# Band gap on the k-point mesh and maximum atomic spin moment of crystals that contain fluorine

Below are band gap on the k-point mesh and maximum atomic spin moment for 9 crystals that contain fluorine. These are calculated values, obtained with r2SCAN in VASP 6.6.1. Structures were taken from an earlier relaxation with PBE+U. Zero stands for any gap under 0.1 eV. The mean atomic mass needs no calculation. It is fixed by the formula.

| crystal | structure | mean atomic mass (u) | gap on the k-point mesh (eV) | max. spin moment of an atom (μB) |
|---|---|---|---|---|
| CsMnF4 | P4/n | 43.97 | 1.4 | 3.8 |
| LiYFeF6 | Cc | 29.52 | 1.3 | 3.7 |
| CaLi2VF8 | I-4 | 21.41 | 1.2 | 1.0 |
| MnCu2F4 | P4_122 | 36.86 | 0.7 | 4.6 |
| RbIn2FeF10 | Pmma | 40.07 | 2.6 | 4.3 |
| RbGaFeF6 | Imma | 36.11 | 1.2 | 3.7 |
| Mn2CoF9 | P-3m1 | 28.32 | 0.0 | 3.8 |
| Ba2MnO3F | P4/nmm | 56.66 | 0.0 | 3.7 |
| Cr2CuF7 | C2/c | 30.05 | 0.7 | 2.9 |

Mean band gap on the k-point mesh: 1.7 eV for the 3 crystals that contain iron, 0.7 eV for the rest. The band gap on the k-point mesh does not follow the maximum atomic spin moment in any clear way in these data.